## Density and lattice parameter a across crystals of space group Pm-3m that contain silicon

The rows hold 8 crystals of space group Pm-3m that contain silicon. Their density and lattice parameter a are calculated values, obtained with SevenNet-l3i5 in SevenNet.

\begin{tabular}{lrr}
\hline
crystal & density (g/cm³) & a (Å) \\
\hline
Ca3SiN & 2.413 & 4.82 \\
Ca3SiO & 2.589 & 4.72 \\
Ti3CoSi8 & 3.596 & 5.82 \\
Ba3SiO & 4.733 & 5.43 \\
CoNi3Si8 & 4.835 & 5.40 \\
CoRu3Si8 & 5.515 & 5.61 \\
Cd3SiO & 6.661 & 4.56 \\
SiPb3O & 8.506 & 5.07 \\
\hline
\end{tabular}

Here the lattice parameter a of a crystal does not help to predict its density. The density ranges from 2.413 g/cm³ for Ca3SiN to 8.506 g/cm³ for SiPb3O.